Young's modulus and transverse speed of sound of crystals of 5 elements

This page collects 11 crystals of 5 elements together with their Young's modulus and transverse speed of sound, which we calculated with PET-OMat-S using UPET. Note on the columns: the mean atomic mass follows from the formula alone and does not depend on the calculations.

| crystal | structure | Young's modulus (GPa) | mean atomic mass (u) | transverse speed of sound (km/s) |
|---|---|---|---|---|
| Al4GaInB2P8 | Pm | 131 | 35 | 4.1 |
| Ru2PbAs2H2O10 | C2/m | 95 | 42 | 2.5 |
| Mg2TiMnPt2O8 | C2/m | 105 | 48 | 2.5 |
| MgCdWGeO6 | R3 | 113 | 49 | 2.6 |
| AlGa3InAs4P | Cm | 90 | 68 | 2.8 |
| ScAlGa4In2As8 | Pm | 66 | 74 | 2.3 |
| MnFe4Ni8PdPt2 | Fmm2 | 203 | 78 | 2.7 |
| Cs2SnPbI3Cl3 | Pmmm | 20 | 108 | 1.4 |
| In6Ni2CuAg3Au3 | R3 | 49 | 119 | 1.3 |
| Hf3Ru3BiAsP | P-6 | 162 | 128 | 2.2 |
| CdHg5Te2Se2S2 | C2 | 38 | 133 | 1.4 |

Al4GaInB2P8 shows the highest transverse speed of sound in this set, 4.1 km/s, and In6Ni2CuAg3Au3 the lowest, 1.3 km/s. Sorting the table by mean atomic mass shows the transverse speed of sound mostly falling, so crystals with a higher mean atomic mass usually have a lower transverse speed of sound.

One exception to this is AlGa3InAs4P, which has a higher mean atomic mass than Ru2PbAs2H2O10 (68 u against 42 u), yet its transverse speed of sound of 2.8 km/s is higher than the 2.5 km/s of Ru2PbAs2H2O10. The same happens with MnFe4Ni8PdPt2 and Mg2TiMnPt2O8: although the mean atomic mass of MnFe4Ni8PdPt2 is higher (78 u compared with 48 u), the transverse speed of sound of MnFe4Ni8PdPt2 is higher, at 2.7 km/s against 2.5 km/s for Mg2TiMnPt2O8.

Not every crystal here is necessarily one that can be made. Calculations of this kind do not settle that question, and some entries exist only on paper.